### Formation energy, band gap and density of crystals of space group Pnma that contain selenium: calculated values

I calculated the formation energy, band gap and density of 12 crystals of space group Pnma that contain selenium with PBEsol, using VASP 6.6.1, and the values are collected below. The mean atomic mass requires no calculation beyond the formula itself.

\begin{tabular}{lrrrr}
\hline
crystal & formation energy (eV/atom) & band gap (eV) & density (g/cm³) & mean atomic mass (u) \\
\hline
CuPSe & -0.1391 & 0.00 & 5.06 & 57.83 \\
BiSbSe3 & -0.3090 & 0.75 & 7.01 & 113.53 \\
Bi2Se3 & -0.3600 & 0.87 & 7.93 & 130.97 \\
Bi2Se2S & -0.3617 & 1.10 & 7.56 & 121.59 \\
Bi2SeS2 & -0.3830 & 0.94 & 7.37 & 112.21 \\
SbSeI & -0.4107 & 1.04 & 5.44 & 109.21 \\
MnSe2 & -0.4136 & 0.00 & 6.31 & 70.96 \\
K2Se3 & -0.7837 & 0.76 & 3.57 & 63.02 \\
Cs2Se & -1.0872 & 1.93 & 4.47 & 114.93 \\
LaYSe3 & -1.9486 & 1.66 & 5.65 & 92.95 \\
Gd2Se2O & -2.5295 & 1.29 & 7.40 & 97.69 \\
La2Se2O & -2.5974 & 1.61 & 6.13 & 90.35 \\
\hline
\end{tabular}

As a tendency, the crystals whose band gap is larger have a lower formation energy. Compared with K2Se3, Bi2Se2S has a larger band gap (1.10 eV against 0.76 eV) and still a formation energy that is higher (-0.3617 eV/atom against -0.7837 eV/atom).